HSE06 calculations in the unnamed plane-wave code supply the maximum gap near the Fermi level and maximum atomic spin moment for the 9 point defects in crystals that contain barium of this table. The crystal structures were relaxed with PBEsol beforehand.

| crystal | crystal structure | defect | max. gap near the Fermi level (eV) | max. spin moment of an atom (μB) |
|---|---|---|---|---|
| Ba2ZrTiO6 | Fm-3m | Ba vacancy, cell of 29 atoms | 3.331 | 0.4 |
| Ba2LaTaO6 | R-3 | W-doped, cell of 40 atoms | 3.338 | 0.4 |
| Ba2LaNbO6 | I4/m | La vacancy, cell of 39 atoms | 2.303 | 0.6 |
| BaTiO3 | P4mm | Ti vacancy, cell of 39 atoms | 2.354 | 0.6 |
| BaSrTi2O6 | Pmm2 | Ti vacancy, cell of 29 atoms | 1.789 | 0.7 |
| Ba2ZrHfO6 | P4/mmm | F interstitial, cell of 31 atoms | 2.808 | 0.7 |
| BaTaAlPbO6 | F-43m | N-doped, cell of 30 atoms | 2.483 | 0.7 |
| Ba2In2O5 | Ima2 | In vacancy (4-fold site), cell of 35 atoms | 1.361 | 0.8 |
| BaLa2MnS5 | I4/mcm | Lu-doped, cell of 36 atoms | 1.710 | 4.2 |

As a rule, the maximum atomic spin moment is smaller where the maximum gap near the Fermi level is larger, with some exceptions. One exception is the F interstitial in Ba2ZrHfO6. It has a larger maximum gap near the Fermi level than the La vacancy in Ba2LaNbO6, 2.808 eV against 2.303 eV, but a larger maximum atomic spin moment, 0.7 μB against 0.6 μB. W-doped Ba2LaTaO6 has the largest maximum gap near the Fermi level in the table (3.338 eV). The smallest belongs to the In vacancy in Ba2In2O5 (1.361 eV).